Maximum atomic spin moments in crystals of space group P4/mmm that contain oxygen

Using SIESTA and LDA, I worked out the maximum atomic spin moments of 11 crystals of space group P4/mmm that contain oxygen. The results are gathered in the table. All structures were first relaxed with PBE, and the calculations start from those. No calculation lies behind the mean atomic mass. The formula fixes it.

| crystal | max. spin moment of an atom (μB) | mean atomic mass (u) |
|---|---|---|
| Ba2TiTaO6 | 0.000 | 59.9 |
| TiNbPb2O6 | 0.002 | 65.1 |
| HfRuPb2O6 | 0.202 | 79.0 |
| Ba3TaRu2O9 | 0.296 | 62.6 |
| Ba2VSbO6 | 1.164 | 54.3 |
| NiCuO2 | 1.239 | 38.6 |
| Ca2TaVO6 | 1.374 | 40.8 |
| Sr2TaVO6 | 1.517 | 50.3 |
| Ca2TiCrO6 | 1.646 | 27.6 |
| Ca2TiMnO6 | 2.500 | 27.9 |
| FeNiO2 | 3.739 | 36.6 |

The maximum atomic spin moment and the mean atomic mass largely move against each other: the larger the one, the lower the other, as a rule. The tendency does not hold for HfRuPb2O6 compared with Ba2TiTaO6. Although the maximum atomic spin moment of HfRuPb2O6 is larger (0.202 μB against 0.000 μB), its mean atomic mass, 79.0 u, is higher than the 59.9 u of Ba2TiTaO6. The largest maximum atomic spin moment in the table belongs to FeNiO2, at 3.739 μB, and the smallest to Ba2TiTaO6, at 0.000 μB. Averaging the maximum atomic spin moment gives 0.487 μB for the 3 crystals that contain barium and 1.527 μB for all the others.